Listed here are outward shift of the neighbours and maximum shift of a host atom for 7 zirconium vacancies in crystals that contain silicon. The values were obtained from calculations with PET-MAD-S 1.6 in UPET.

| crystal | crystal structure | defect | mean outward shift of neighbours (Å) | max. shift of a host atom (Å) |
|---|---|---|---|---|
| ZrSi | Cmcm | Zr vacancy, cell of 27 atoms | -0.05 | 0.08 |
| Zr3HfSi4S4 | I4mm | Zr vacancy (site 2 of 2), cell of 23 atoms | -0.01 | 0.09 |
| Zr3TiPt4Si4 | Pm | Zr vacancy (next to 6 Pt, 5 Si and 4 Zr), cell of 23 atoms | -0.03 | 0.10 |
| ZrHfSi2 | Pmn2_1 | Zr vacancy, cell of 31 atoms | -0.06 | 0.10 |
| ZrTiSi2 | P2_1/m | Zr vacancy, cell of 31 atoms | -0.10 | 0.14 |
| ZrSi2 | Cmcm | Zr vacancy, cell of 29 atoms | -0.10 | 0.17 |
| ZrPt3Si4 | Pm | Zr vacancy, cell of 31 atoms | -0.13 | 0.48 |

In general, the outward shift of the neighbours is smaller where the maximum shift of a host atom is larger. Not all crystals follow this pattern. For the Zr vacancy in Zr3HfSi4S4, the maximum shift of a host atom is 0.09 Å and thus larger than the 0.08 Å of the Zr vacancy in ZrSi, while the outward shift of the neighbours of the Zr vacancy in Zr3HfSi4S4 (-0.01 Å) is larger than that of the Zr vacancy in ZrSi (-0.05 Å). Of the listed crystals, the Zr vacancy in Zr3HfSi4S4 has the largest outward shift of the neighbours, at -0.01 Å, and the Zr vacancy in ZrPt3Si4 the smallest, at -0.13 Å.